Films that contain sulfur: calculated ionisation energy, minimum direct gap and electron affinity

For 14 films that contain sulfur I computed the ionisation energy, minimum direct gap and electron affinity with WC. The calculations were carried out in SIESTA, and the table summarizes the results. All calculations start from structures that I relaxed previously with PBEsol.

\begin{tabular}{lrrrrr}
\hline
crystal & crystal structure & film & ionisation energy (eV) & minimum direct gap (eV) & electron affinity (eV) \\
\hline
Na2SO4(001) & Fddd & 15.4 Å & 6.8 & 5.079 & 1.779 \\
AgAuS(100) & Cmcm & 4.5 Å & 5.1 & 2.372 & 2.786 \\
Y10S2O13(100) & – & 11 Å, S at the surface & 5.3 & 2.180 & 3.126 \\
Pb2SeS(11-20) & R-3m & 8.5 Å & 4.5 & 1.219 & 3.390 \\
MgCdSeS(11-20) & R3m & 4.2 Å & 6.3 & 2.873 & 3.427 \\
PbS(001) & rock salt & 8.9 Å & 4.4 & 0.900 & 3.461 \\
ZnBe3Se2S2(11-20) & R3m & 9.0 Å & 5.9 & 2.410 & 3.902 \\
ZnCd3Se3S(010) & Cm & 10.4 Å & 5.9 & 1.721 & 4.145 \\
Hg5SeS4(100) & I-4m2 & 6.3 Å & 5.5 & 1.102 & 4.360 \\
K3Ag2Bi5S10(11-20) & – & 10 Å, Ag at the surface & 5.3 & 0.831 & 4.534 \\
HgS(110) & zinc blende & 10.4 Å & 5.3 & 0.774 & 4.539 \\
PdSeS(100) & Pca2\_1 & 5.8 Å & 5.5 & 0.854 & 4.734 \\
TiCu4S4(001) & I-42m & 10.5 Å & 5.8 & 1.372 & 4.873 \\
ZrHgS3(11-20) & R-3c & 9.9 Å & 6.1 & 1.059 & 5.006 \\
\hline
\end{tabular}

The calculated minimum direct gap is smallest for HgS(110), with 0.774 eV, and largest for Na2SO4(001), with 5.079 eV. As a rule, though not without exception, a crystal with a larger minimum direct gap has a smaller electron affinity here. This does not hold for TiCu4S4(001) and PbS(001). Although TiCu4S4(001) has the larger minimum direct gap (1.372 eV against 0.900 eV), its electron affinity (4.873 eV) is larger than that of PbS(001) (3.461 eV).